This table covers 9 crystals of space group F-43m. It shows density, volume per atom and minimum direct gap. These were computed with PBE, using VASP. Unlike the other columns, the mean atomic mass is not computed. The formula gives it. The volumes here come from PBE. They are usually slightly too large, so the densities are slightly too low.

\begin{tabular}{lrrrr}
\hline
crystal & density (g/cm³) & mean atomic mass (u) & volume per atom (Å³) & minimum direct gap (eV) \\
\hline
Li5PO & 1.30 & 12 & 14.858 & 0.62 \\
MgAl2N2F2 & 3.02 & 21 & 11.318 & 0.94 \\
Be4TeO7 & 4.07 & 23 & 9.360 & 1.29 \\
SrCaHfTiO6 & 5.77 & 45 & 12.950 & 2.50 \\
Zr5SnN8 & 5.93 & 49 & 13.746 & 0.94 \\
BaLaTiAlO6 & 6.16 & 45 & 12.045 & 2.82 \\
CaHfSnPbO6 & 7.68 & 64 & 13.844 & 3.25 \\
LaAlSnPbO6 & 7.81 & 59 & 12.490 & 3.23 \\
HfTiSnPbO6 & 8.14 & 65 & 13.222 & 2.12 \\
\hline
\end{tabular}

Minimum direct gap and density tend to go together. Where the minimum direct gap is larger, the density is usually higher too. The tendency does not hold for BaLaTiAlO6 and HfTiSnPbO6. The minimum direct gap is 2.82 eV for BaLaTiAlO6 and 2.12 eV for HfTiSnPbO6. The density is 6.16 g/cm³ for BaLaTiAlO6 and 8.14 g/cm³ for HfTiSnPbO6, so lower for BaLaTiAlO6. The minimum direct gap ranges from 0.62 eV for Li5PO to 3.25 eV for CaHfSnPbO6. Split the table in two. The 3 crystals that contain lead have a mean minimum direct gap of 2.87 eV. The rest have a mean of 1.52 eV.